MACE was used with MACE-MPA-0 for all entries. The table holds formation energy and volume per atom. It covers 10 crystals that contain gallium.

```
crystal     structure  formation energy (eV/atom)  volume per atom (Å³)
ScGaInAs3        I4mm                       -0.43                  22.6
YScGa2N4         Cmmm                       -0.80                  11.8
GaAl3N4         Pm-3m                       -0.92                   8.7
AlGaIn6S8        Amm2                       -0.56                  26.9
LaGaO3           Imma                       -2.84                  12.1
Al3GaP2N2          Pm                       -0.66                  15.2
ScGaN2          P-3m1                       -0.96                  10.6
GaInAg2Te4       Ama2                       -0.28                  33.8
ScAlGa2O6       P-6m2                       -2.55                  10.9
LiGa4Fe6         R-3m                       -0.15                  13.4
```

There is a trend here. Where the formation energy is higher, the volume per atom is mostly larger as well. Not every pair fits. GaAl3N4 has the higher formation energy, -0.92 eV/atom compared with -2.84 eV/atom for LaGaO3. Its volume per atom, 8.7 Å³, is smaller than the 12.1 Å³ of LaGaO3. LiGa4Fe6 and AlGaIn6S8 likewise go against the tendency. The formation energy of LiGa4Fe6 is -0.15 eV/atom, and that of AlGaIn6S8 is -0.56 eV/atom. The higher formation energy belongs to LiGa4Fe6. Even so, LiGa4Fe6 has the smaller volume per atom. Its value is 13.4 Å³, compared with 26.9 Å³ for AlGaIn6S8. The top value of the formation energy belongs to LiGa4Fe6: -0.15 eV/atom. The bottom value belongs to LaGaO3: -2.84 eV/atom. Not all of these crystals may be possible to make. Calculations of this kind cannot tell. Some are known only on paper.